Calculated maximum gap near the Fermi level and maximum shift of a host atom of lithium interstitials in crystals that contain oxygen

The table below holds the maximum gap near the Fermi level and maximum shift of a host atom of 13 lithium interstitials in crystals that contain oxygen. All values were calculated with PBEsol in VASP 6.6.1.

| crystal | crystal structure | defect | max. gap near the Fermi level (eV) | max. shift of a host atom (Å) |
|---|---|---|---|---|
| LiO | P-62m | Li interstitial, cell of 37 atoms | 0.6 | 0.270 |
| MgZn3O4 | Pm-3m | Li interstitial, cell of 33 atoms | 1.1 | 0.326 |
| SiGeS2O2 | C2 | Li interstitial, cell of 25 atoms | 1.3 | 0.293 |
| SiSn3O8 | Cmmm | Li interstitial, cell of 25 atoms | 1.4 | 0.158 |
| NaSn2BiO6 | R3 | Li interstitial, cell of 31 atoms | 2.0 | 1.039 |
| SiPb6O8 | P6_3mc | Li interstitial, cell of 31 atoms | 2.1 | 0.398 |
| AlGa3O6 | Cm | Li interstitial, cell of 31 atoms | 2.7 | 0.262 |
| Li2TaSbO6 | R3 | Li interstitial, cell of 41 atoms | 3.0 | 0.482 |
| MgO | wurtzite | Li interstitial, cell of 49 atoms | 3.3 | 0.226 |
| Ba2ZrHfO6 | P4/mmm | Li interstitial, cell of 31 atoms | 3.4 | 0.392 |
| LiTaO3 | R3c | Li interstitial, cell of 41 atoms | 3.5 | 0.468 |
| Si2N2O | Cmc2_1 | Li interstitial, cell of 31 atoms | 4.7 | 0.262 |
| LiAlO2 | R-3m | Li interstitial, cell of 53 atoms | 6.4 | 0.438 |

At the extremes of maximum shift of a host atom stand the Li interstitial in NaSn2BiO6 with 1.039 Å and the Li interstitial in SiSn3O8 with 0.158 Å. In this table, the maximum gap near the Fermi level and the maximum shift of a host atom show no clear connection.